Films with (110) faces: mean nearest-neighbour distance and surface energy

Listed here are 18 films with (110) faces together with their mean nearest-neighbour distance and surface energy, each obtained from a CHGNet 0.3.0 calculation in the chgnet package.

```
crystal       crystal structure    film  mean nearest-neighbour distance (Å)  surface energy (J/m²)
SiO2(110)                   I-4   6.3 Å                                1.590                  1.573
ScN(110)              rock salt  12.8 Å                                2.157                  1.508
CoPt(110)                P4/mmm   9.4 Å                                2.557                  1.290
Cu(110)                     fcc   3.8 Å                                2.454                  1.201
TiCo(110)             CsCl type  10.5 Å                                2.478                  1.189
FeCo2Si(110)            Heusler   3.9 Å                                2.333                  1.054
ZrNiSn(110)        half-Heusler   8.6 Å                                2.587                  1.022
Ti(110)                     fcc  14.3 Å                                2.777                  0.986
FePd(110)                P4/mmm   7.6 Å                                2.557                  0.879
AuPd(110)                P4/mmm  12.0 Å                                2.806                  0.767
InN(110)            zinc blende   3.6 Å                                2.084                  0.675
MgZnO2(110)              P4/mmm  17.0 Å                                2.126                  0.562
MnPtSb(110)        half-Heusler   6.6 Å                                2.654                  0.536
ScS(110)              rock salt   7.3 Å                                2.541                  0.432
GaP(110)            zinc blende  13.5 Å                                2.359                  0.411
NaC(110)               I4_1/acd   7.1 Å                                1.888                  0.342
CaHg(110)             CsCl type  10.5 Å                                3.247                  0.329
CuBr(110)           zinc blende   6.1 Å                                2.377                 -0.036
```

The surface energy ranges from -0.036 J/m² for CuBr(110) to 1.573 J/m² for SiO2(110). The surface energy does not follow the mean nearest-neighbour distance in any clear way here. With mean nearest-neighbour distances of 2.157 Å and 2.126 Å, ScN(110) and MgZnO2(110) are almost alike in this respect, yet their surface energies of 1.508 J/m² and 0.562 J/m² are clearly apart. For the 3 crystals in the table that contain cobalt, the mean surface energy comes to 1.178 J/m². The remaining crystals have a mean of 0.746 J/m².